# Calculated values of density and mean nearest-neighbour distance for crystals that contain copper

The table lists the density and mean nearest-neighbour distance of 18 crystals that contain copper, calculated with PET-OMat-S in UPET.

```
crystal,structure,density (g/cm³),mean nearest-neighbour distance (Å)
CuHg2Sn,Heusler,10.8,3.0751
GaCuAg5Sn,Amm2,9.3,2.8781
InCuAu2Sn2,Immm,10.7,2.8213
InCuAu,half-Heusler,10.0,2.7254
Hf4Al6CuAu,C2/m,9.2,2.7185
ScCu3,I4/mmm,6.9,2.6971
MnInNiCu,P4/nmm,8.5,2.6280
TaCu6W,P-6m2,11.8,2.5879
Ni3Cu3Sn2,Amm2,9.2,2.5709
Al4Cu4PdSn,Cm,6.4,2.5004
Mn3CuAs2,P4mm,7.5,2.4540
CoCu,P2/m,9.0,2.4497
Al3CoCu,P3m1,4.8,2.4337
Mn4Cu,R-3m,8.5,2.4215
MgCuF4,Cmmm,3.9,1.9600
CoCuGe2O6,R3,5.9,1.9233
CuSO4,I-4,3.2,1.5718
CuSeCN,R3m,3.5,1.5191
```

With 11.8 g/cm³, TaCu6W showed the highest density of all entries. At the other end, the density of CuSO4 was 3.2 g/cm³. On the whole, the density and the mean nearest-neighbour distance rose together: crystals whose density was higher mostly also had a larger mean nearest-neighbour distance.

An exception was TaCu6W, whose density of 11.8 g/cm³ exceeded the 9.3 g/cm³ of GaCuAg5Sn, while its mean nearest-neighbour distance of 2.5879 Å was smaller than the 2.8781 Å of GaCuAg5Sn. CoCu and ScCu3 also ran counter to the tendency, in that CoCu had a higher density than ScCu3 (9.0 g/cm³ and 6.9 g/cm³, respectively) but a mean nearest-neighbour distance that was smaller (2.4497 Å compared with 2.6971 Å). The mean density was 10.0 g/cm³ among the 3 crystals that contain gold and 7.3 g/cm³ among those that did not.